# Volume per atom and density of crystals with the half-Heusler structure

This table lists the volume per atom and density of 10 crystals with the half-Heusler structure, calculated with PBE+D3 in CP2K. The mean atomic mass is determined by the formula and is therefore independent of the method used.

| crystal | volume per atom (Å³) | density (g/cm³) | mean atomic mass (u) |
|---|---|---|---|
| BaIF | 36.6 | 4.283 | 94 |
| RbNaTe | 43.4 | 3.012 | 79 |
| LiAgS | 17.2 | 4.734 | 49 |
| BaIBr | 43.2 | 4.405 | 115 |
| NaLiSe | 21.9 | 2.756 | 36 |
| AlInC | 16.6 | 5.114 | 51 |
| BaICl | 40.9 | 4.053 | 100 |
| KNaTe | 39.5 | 2.655 | 63 |
| MgAuSn | 22.7 | 8.273 | 113 |
| NaLiS | 19.1 | 1.792 | 21 |

Of the crystals listed, RbNaTe has the largest volume per atom (43.4 Å³) and AlInC the smallest (16.6 Å³). As a tendency, the mean atomic mass is higher for crystals whose volume per atom is larger. RbNaTe and MgAuSn run against the tendency: with a volume per atom of 43.4 Å³ against 22.7 Å³, RbNaTe has the larger volume per atom, whereas its mean atomic mass, 79 u against 113 u, is lower. A further exception concerns NaLiSe and AlInC. NaLiSe has the larger volume per atom (21.9 Å³ against 16.6 Å³), yet its mean atomic mass is lower (36 u against 51 u). Moving down the group gives a volume per atom that increases without exception: BaIF 36.6 Å³, BaICl 40.9 Å³, BaIBr 43.2 Å³. The 3 crystals that contain lithium have a mean volume per atom of 19.4 Å³, compared with 34.7 Å³ for the others.